We calculated the minimum direct gap, electron affinity and ionisation energy of 10 films with (110) faces. The method was RPBE, and the program was Quantum ESPRESSO 7.5. The crystal structures were relaxed beforehand with PBEsol.

```
crystal      crystal structure             film  minimum direct gap (eV)  electron affinity (eV)  ionisation energy (eV)
YVO4(110)             I4_1/amd           10.1 Å                    2.814                     4.6                   7.415
TiO2(110)             I4_1/amd            6.7 Å                    2.289                     4.1                   6.377
ZnS(110)           zinc blende           17.1 Å                    2.518                     3.4                   5.961
ZrHfO4(110)             I4_1/a            7.1 Å                    3.716                     2.0                   5.630
CdSe(110)          zinc blende            8.6 Å                    1.499                     4.1                   5.588
CdTe(110)          zinc blende           20.6 Å                    1.213                     3.9                   5.133
CsF(110)             rock salt            8.5 Å                    4.148                     0.9                   5.023
NaBS2(110)              P2_1/c            8.5 Å                    2.102                     2.9                   4.998
C(110)                 diamond  3.8 Å, H-capped                    2.638                     1.2                   3.792
ScCoTe(110)       half-Heusler            8.4 Å                    0.156                     3.2                   3.397
```

The electron affinity and the ionisation energy tend to rise together. A larger electron affinity usually comes with a higher ionisation energy. Among the departures from this tendency is ScCoTe(110). Its electron affinity of 3.2 eV exceeds the 0.9 eV of CsF(110), whereas its ionisation energy (3.397 eV) is lower than the 5.023 eV found for CsF(110).

YVO4(110) has the highest ionisation energy in the table, 7.415 eV. ScCoTe(110) has the lowest, 3.397 eV. Of the crystals here, 3 contain oxygen. For them the mean ionisation energy is 6.474 eV, against 4.842 eV for the others.